## Crystals that contain titanium and their computed Fermi velocity and density of states near the Fermi level

We calculated Fermi velocity and density of states near the Fermi level for 15 crystals that contain titanium. The method was LDA (VWN), and the program was FLEUR. All structures come from an earlier relaxation with PBE. The formula of each crystal fixes its mean atomic mass. The calculations play no part in it.

| crystal | mean atomic mass (u) | mean Fermi velocity (×10⁵ m/s) | DOS within 0.2 eV of the Fermi level (states/eV per atom) |
|---|---|---|---|
| TiH2 (I4/mmm) | 17 | 2.2 | 0.43 |
| TiMnCo2 (Heusler) | 55 | 2.7 | 0.53 |
| TiAl (WC type) | 37 | 2.9 | 1.30 |
| Ti3Mo (Fm-3m) | 60 | 2.9 | 2.20 |
| HfTi (Cmmm) | 113 | 2.9 | 1.95 |
| TiCoRuW (P4mm) | 98 | 3.0 | 0.87 |
| TiVSi2 (Cmmm) | 39 | 3.3 | 0.66 |
| ZrTiSi2 (Cmmm) | 49 | 3.6 | 0.57 |
| TiTaGe2 (R-3m) | 94 | 3.9 | 0.63 |
| TiCrN2 (P4/mmm) | 32 | 4.2 | 0.49 |
| TiC (rock salt) | 30 | 5.5 | 0.15 |
| TiNbCN (R3m) | 42 | 6.2 | 0.36 |
| TiTaB2 (R-3m) | 63 | 6.5 | 0.37 |
| TiTaC2 (R-3m) | 63 | 6.5 | 0.31 |
| TiTaC2 (P4/mmm) | 63 | 6.6 | 0.30 |

The Fermi velocity ranges from 2.2 ×10⁵ m/s for TiH2 to 6.6 ×10⁵ m/s for TiTaC2 (P4/mmm). Where the Fermi velocity is higher, the density of states near the Fermi level is usually lower. One exception involves TiCoRuW and TiH2. Of the two, TiCoRuW has the higher Fermi velocity, 3.0 ×10⁵ m/s to 2.2 ×10⁵ m/s. Its density of states near the Fermi level, at 0.87 states/eV per atom, is higher than the 0.43 states/eV per atom of TiH2. Averaged over the 4 crystals that contain carbon, the Fermi velocity is 6.2 ×10⁵ m/s. The remaining crystals give 3.5 ×10⁵ m/s.